The following table holds the volume per atom, effective hole mass and effective electron mass of 11 crystals that contain silicon. All values come from calculations with PBEsol in VASP.

| crystal | structure | volume per atom (Å³) | hole mass (mₑ) | electron mass (mₑ) |
|---|---|---|---|---|
| SnSiO4 | Pmmm | 10.1 | 1.610 | 0.3 |
| BaSr3Si4N8 | Cm | 14.0 | 0.820 | 0.4 |
| Sc3Si2N3O4 | I-4m2 | 9.4 | 1.072 | 0.7 |
| SiGe2SnO8 | P2/m | 9.7 | 1.401 | 0.3 |
| HfSi3C4 | Amm2 | 11.7 | 1.413 | 0.4 |
| Si5Ge2 | R3m | 20.7 | 0.185 | 0.3 |
| Ba3SrSi4N8 | Cm | 14.8 | 0.777 | 1.0 |
| Mg4SiGeO8 | F-43m | 9.7 | 2.063 | 0.4 |
| Si3GeC4 | Cm | 10.7 | 0.660 | 0.4 |
| ZrSi2GeO8 | Cmm2 | 9.4 | 1.700 | 0.5 |
| BaHg2Si2Se7 | Pc | 29.0 | 0.768 | 0.3 |

For the 3 crystals that contain barium, the mean volume per atom is 19.3 Å³, compared with 11.4 Å³ for the rest. In most cases a larger volume per atom comes with a smaller effective hole mass. A comparison of SnSiO4 and Sc3Si2N3O4 runs against this tendency. SnSiO4 has the larger volume per atom of the two (10.1 Å³ against 9.4 Å³), while its effective hole mass (1.610 mₑ) is larger than that of Sc3Si2N3O4 (1.072 mₑ).